PBE calculations in the unnamed code gave the outward shift of the neighbours, defect formation energy and gap between filled and empty levels listed here for 9 point defects in crystals that contain silicon.

```
crystal     crystal structure                                                                       defect  mean outward shift of neighbours (Å)  defect formation energy (eV)  gap between filled and empty levels (eV)
Li4SiO4                   P-1                                    O vacancy (site 3 of 4), cell of 53 atoms                                  −0.2                          5.96                                       3.1
Zn4SiGeO8                 I-4                                   O vacancy (next to 1 Si), cell of 41 atoms                                  −0.1                          4.88                                       2.1
ZrHfSi2O8                  Pm                                    O vacancy (site 4 of 8), cell of 23 atoms                                   0.1                          5.58                                       1.7
SiGe2Sn3N8                 Pm                            Sn-on-Ge antisite (site 2 of 2), cell of 28 atoms                                   0.1                          1.19                                       0.8
TiSiC2                     Cm                                   Ti vacancy (site 5 of 5), cell of 39 atoms                                   0.4                          4.94                                       0.5
SiGe3                    R-3m  Ge-on-Si antisite, +1% biaxial strain in the (0001) plane, cell of 32 atoms                                   0.0                          0.05                                       0.1
Mg2SiGeO6                  R3                                          Mg-on-Ge antisite, cell of 40 atoms                                   0.1                          2.35                                       0.0
Si3Ge3N8                   Pm                                   Ge vacancy (site 2 of 3), cell of 41 atoms                                   0.0                          8.65                                       0.0
SiGe11                     Cm                                  Ge vacancy (site 2 of 11), cell of 23 atoms                                  −0.1                          2.18                                       0.0
```

The gap between filled and empty levels and the defect formation energy did not follow each other in any clear way here. Of the crystals listed, the Ge vacancy in Si3Ge3N8 had the highest defect formation energy, 8.65 eV, and the Ge-on-Si antisite in SiGe3 the lowest defect formation energy, 0.05 eV. Defect energies are for neutral defects, with atoms taken from or given to the pure elements.